**Table of densities of states near the Fermi level, crystals of four elements**

The table lists 9 crystals of four elements with their densities of states near the Fermi level, calculated with revTPSS in VASP 6.6.1. Prior to these calculations, all structures had been relaxed with r2SCAN. Values of mean atomic mass follow directly from the chemical formula.

| crystal | DOS within 0.2 eV of the Fermi level (states/eV per atom) | mean atomic mass (u) |
|---|---|---|
| LaCeCd3Pb3 (P-4m2) | 1.2 | 154.7 |
| CoNiCuIr (P3m1) | 1.0 | 93.3 |
| ZrHf2TiSi4 (Pm) | 0.3 | 76.1 |
| Cs2TiPCl (P-6m2) | 0.5 | 76.0 |
| CaZrPd4P4 (C2/m) | 0.3 | 68.1 |
| Ti2PdPtSi4 (Pm) | 0.4 | 63.7 |
| RuMoCN (P6_3mc) | 0.7 | 55.8 |
| ZrTiMo2Si4 (Pmm2) | 0.6 | 55.4 |
| ZrTiV2Si4 (Pmm2) | 0.6 | 44.2 |

In this set, the mean atomic mass and the density of states near the Fermi level appear unrelated. Split by whether they contain titanium, the crystals give mean densities of states near the Fermi level of 0.5 states/eV per atom (5 crystals) and 0.8 states/eV per atom (the rest).